Listed below are the density and mean nearest-neighbour distance of 13 crystals of four elements. The values were calculated with GPAW 26.7.0 at the PBEsol level. The values of the mean atomic mass are derived from the composition alone and are not results of the calculations.

| crystal | density (g/cm³) | mean atomic mass (u) | mean nearest-neighbour distance (Å) |
|---|---|---|---|
| LaYAu2Bi4 (P4mm) | 11.59 | 182 | 3.107 |
| TlBiTeSe (R3m) | 8.30 | 155 | 3.053 |
| Zn2Cd2SnTe5 (Cm) | 5.71 | 111 | 2.707 |
| GaIn3Sb3As (Pmm2) | 5.68 | 107 | 2.702 |
| GeSnTeSe (P4/mmm) | 6.27 | 99 | 2.946 |
| CsInBrCl (P4mm) | 4.78 | 91 | 3.381 |
| BaZnSO (Cmcm) | 5.46 | 63 | 2.274 |
| In6IrSi2O8 (Fm-3m) | 7.05 | 63 | 1.974 |
| CoRuSi2Ge2 (R-3m) | 6.87 | 60 | 2.354 |
| Sc2BiClO4 (P4/mmm) | 4.74 | 50 | 2.153 |
| Sr2VInO6 (Fm-3m) | 5.77 | 44 | 2.083 |
| Li6IBrCl4 (Cmmm) | 2.87 | 33 | 2.513 |
| Mg2ZrGeO6 (Pmm2) | 4.05 | 31 | 1.902 |

As a general tendency, crystals whose mean atomic mass is higher also have a higher density. One counterexample is found in Zn2Cd2SnTe5, whose mean atomic mass is higher than that of In6IrSi2O8 (111 u against 63 u) while its density is lower (5.71 g/cm³ against 7.05 g/cm³). More room per atom (32.374 Å³ against 14.749 Å³) explains why Zn2Cd2SnTe5 is less dense than In6IrSi2O8, in spite of the heavier atoms of Zn2Cd2SnTe5. For the 3 crystals that contain bismuth, the density averages 8.21 g/cm³, against 5.45 g/cm³ for all other entries. The highest density is found for LaYAu2Bi4 (11.59 g/cm³), the lowest for Li6IBrCl4 (2.87 g/cm³).